Here we have 14 point defects in crystals that contain titanium, and for each one the table lists the substitution energy and density of states near the Fermi level, all calculated with PBEsol in Quantum ESPRESSO 7.5.

```
crystal    crystal structure                                                            defect  substitution energy (eV)  DOS within 0.4 eV of the Fermi level (states/eV per atom)
Ti2Si3Ge              C222_1                                        As-doped, cell of 24 atoms                    -0.290                                                       0.32
TiTaAl2                 Pmmm                                        Nb-doped, cell of 32 atoms                    -0.158                                                       0.65
TiTaC2                  R-3m                                        Zr-doped, cell of 28 atoms                    -0.137                                                       0.28
Ti2Ni           antifluorite                                        Mn-doped, cell of 24 atoms                     0.100                                                       1.49
TiWSi4                  F222                                        Zr-doped, cell of 36 atoms                     0.431                                                       0.34
Ti3C2F                 P-4m2                                        As-doped, cell of 24 atoms                     0.447                                                       0.67
TiTaSi2                 Immm                                        Nb-doped, cell of 32 atoms                     0.564                                                       0.50
Ti4Nb3Al9             P4/mmm                                        Mn-doped, cell of 32 atoms                     0.590                                                       0.62
Ti2InN              P6_3/mmc                                        Pb-doped, cell of 32 atoms                     0.652                                                       0.54
TiNbInC                P-6m2                                        Ag-doped, cell of 32 atoms                     0.909                                                       0.43
Ti5Si3              P6_3/mcm                                        Ga-doped, cell of 32 atoms                     0.952                                                       0.69
Hf3TiC4                Pm-3m                                         B-doped, cell of 32 atoms                     1.075                                                       0.17
Ti3In               P6_3/mmc                                        Ag-doped, cell of 24 atoms                     1.157                                                       1.25
HfTiN2                P4/mmm  C-doped, +2% biaxial strain in the (001) plane, cell of 32 atoms                     1.660                                                       0.40
```

Nothing in the table has a density of states near the Fermi level above that of Mn-doped Ti2Ni, 1.49 states/eV per atom, or below that of B-doped Hf3TiC4, 0.17 states/eV per atom. As for density of states near the Fermi level and substitution energy, I can't see a clear link between them in these numbers. We take neutral defects, and the energies refer to atoms exchanged with the pure elements.